Below are 8 crystals of space group R-3m, each with its birefringence, Poisson's ratio, Young's modulus and elastic constant C13 as calculated with PBE in VASP 6.6.1.

| crystal | birefringence, extraordinary less ordinary index | Poisson's ratio | Young's modulus (GPa) | C13 (GPa) |
|---|---|---|---|---|
| B6Sb | 0.08 | 0.171 | 317 | 48.97 |
| ScGaN2 | -0.06 | 0.304 | 236 | 89.93 |
| NaAlO2 | -0.06 | 0.218 | 225 | 38.60 |
| KYS2 | -0.28 | 0.235 | 69 | 22.56 |
| BaSrF4 | 0.00 | 0.307 | 68 | 42.40 |
| NaInF4 | -0.02 | 0.329 | 62 | 35.90 |
| BaMgS2 | 0.06 | 0.309 | 60 | 35.33 |
| Li4BrCl3 | -0.01 | 0.242 | 47 | 14.63 |

The highest elastic constant C13 belongs to ScGaN2 (89.93 GPa), the lowest to Li4BrCl3 (14.63 GPa). Ranking the crystals by elastic constant C13 and by Young's modulus gives broadly similar orders, with a higher elastic constant C13 usually meaning a higher Young's modulus. NaInF4 departs from this tendency: its elastic constant C13 is higher than that of KYS2 (35.90 GPa against 22.56 GPa), yet its Young's modulus is lower (62 GPa against 69 GPa).